## The mean nearest-neighbour distance and density of crystals of three elements

This table gives calculated values of the mean nearest-neighbour distance and density for 11 crystals of three elements. The calculations were carried out with HSE06 in the unnamed plane-wave code. The mean atomic mass is not a result of the calculations. It follows directly from the chemical formula.

| crystal | mean atomic mass (u) | mean nearest-neighbour distance (Å) | density (g/cm³) |
|---|---|---|---|
| InAuSn (half-Heusler) | 144 | 2.8780 | 9.74 |
| ZrAu7Pt (Imm2) | 185 | 2.7723 | 17.39 |
| ZrHfV4 (Cm) | 79 | 2.5024 | 8.03 |
| MgGeAs2 (I-42d) | 62 | 2.4832 | 4.14 |
| WMoSe6 (P4/n) | 94 | 2.3355 | 5.03 |
| Co2SiGe (P2_1) | 55 | 2.2939 | 8.18 |
| LaYO3 (C2/m) | 55 | 2.2933 | 6.11 |
| ScZrN2 (R-3m) | 41 | 2.2610 | 5.89 |
| VMoC (P2/m) | 53 | 2.0386 | 7.72 |
| LuAlO3 (cubic perovskite) | 50 | 1.9789 | 8.50 |
| Ti3SnO8 (C222) | 33 | 1.9334 | 4.53 |

As a rule, though not without exceptions, the crystals whose mean atomic mass is higher are also those whose mean nearest-neighbour distance is larger. Not every pair follows this rule. With 185 u against 144 u, ZrAu7Pt has a higher mean atomic mass than InAuSn, but its mean nearest-neighbour distance is smaller: 2.7723 Å compared with 2.8780 Å.